## Calculated values of band gap, density and lattice parameter c across crystals of space group Pm that contain phosphorus

Using VASP at the LAK level, we calculated the band gap, density and lattice parameter c of 9 crystals of space group Pm that contain phosphorus. The results are tabulated below.

```
crystal       band gap (eV)  density (g/cm³)  c (Å)
Al3GaAs2P2            2.186              3.4  7.955
Al3BAs2P2             1.354              3.2  7.657
Ga2In2SbAs2P          0.000              5.0  7.453
GaIn2BP4              0.829              4.3  6.879
Na2AsPH8O10           4.942              2.5  5.736
Y3Sc3FeSbP            0.000              4.8  7.780
Ga4SbAs2P             0.335              4.9  7.149
Al3InAs2P2            2.227              3.6  8.094
Al2GaInP4             1.976              3.4  6.877
```

Al3InAs2P2 tops the table for lattice parameter c with 8.094 Å, while Na2AsPH8O10 comes last with 5.736 Å. Within this set, knowing the lattice parameter c of a crystal says little about its density.